## Calculated band gap and lattice parameter a for crystals of space group R-3m that contain selenium

The table lists the band gap and lattice parameter a of 12 crystals of space group R-3m that contain selenium, calculated with PBE+D3(BJ) in Quantum ESPRESSO 7.5. Mean atomic mass comes from the formula, not from the calculations.

| crystal | mean atomic mass (u) | band gap (eV) | a (Å) |
|---|---|---|---|
| Bi4Se3 | 153.26 | 0.00 | 4.2717 |
| In2Se3 | 93.31 | 0.00 | 3.9751 |
| Bi3Se4 | 134.69 | 0.00 | 4.3198 |
| Al2TeSe2 | 67.90 | 0.00 | 3.7472 |
| Ga2Te2Se | 94.72 | 0.00 | 3.9709 |
| Sb2Se3 | 96.09 | 0.00 | 4.0265 |
| Bi2Se3 | 130.97 | 0.15 | 4.1430 |
| As2Se3 | 77.35 | 0.16 | 3.7726 |
| ZnBi2Se4 | 114.17 | 0.21 | 4.0389 |
| Bi2TeSe2 | 140.70 | 0.53 | 4.2312 |
| NaInSe2 | 73.94 | 1.03 | 3.9784 |
| La2Se3 | 102.95 | 1.84 | 4.4205 |

The mean atomic mass tends to be higher where the lattice parameter a is larger. La2Se3 runs against this: its lattice parameter a is larger than that of Bi2TeSe2 (4.4205 Å against 4.2312 Å), but its mean atomic mass is lower (102.95 u against 140.70 u). Another pair runs against the tendency: NaInSe2 has the larger lattice parameter a (3.9784 Å, against 3.9709 Å for Ga2Te2Se) but the lower mean atomic mass (73.94 u, against 94.72 u). La2Se3 has the largest lattice parameter a in the table (4.4205 Å), and Al2TeSe2 has the smallest (3.7472 Å). In the series As2Se3 3.7726 Å, Sb2Se3 4.0265 Å, Bi2Se3 4.1430 Å, one element moves down its group, and the lattice parameter a rises at each step.